Crystals of space group P-4m2 that contain arsenic compared by maximum zone-centre phonon frequency without LO shift, lattice parameter a and density

For 7 crystals of space group P-4m2 that contain arsenic we computed the maximum zone-centre phonon frequency without LO shift, lattice parameter a and density at the MACE-MPA-0 level in MACE. The results are given in the following table.

| crystal | max. phonon at Γ, no LO shift (cm⁻¹) | a (Å) | density (g/cm³) |
|---|---|---|---|
| B2AsP | 575.96 | 3.2951 | 4.2 |
| B2SbAs | 491.55 | 3.5412 | 5.7 |
| Al2AsP | 385.69 | 3.9583 | 3.0 |
| Ga2AsP | 328.00 | 3.9699 | 4.6 |
| AlSbAs2 | 320.38 | 4.1755 | 4.4 |
| In2AsP | 287.95 | 4.3002 | 5.0 |
| La2CuAgAs4 | 174.36 | 4.0807 | 7.1 |

There is a tendency for a larger lattice parameter a to come with a lower maximum zone-centre phonon frequency without LO shift, with some exceptions. For AlSbAs2 against La2CuAgAs4 it works the other way: the larger lattice parameter a belongs to AlSbAs2 (4.1755 Å against 4.0807 Å), but the maximum zone-centre phonon frequency without LO shift of AlSbAs2 is higher (320.38 cm⁻¹ against 174.36 cm⁻¹). For the maximum zone-centre phonon frequency without LO shift, the range runs from 174.36 cm⁻¹ for La2CuAgAs4 up to 575.96 cm⁻¹ for B2AsP.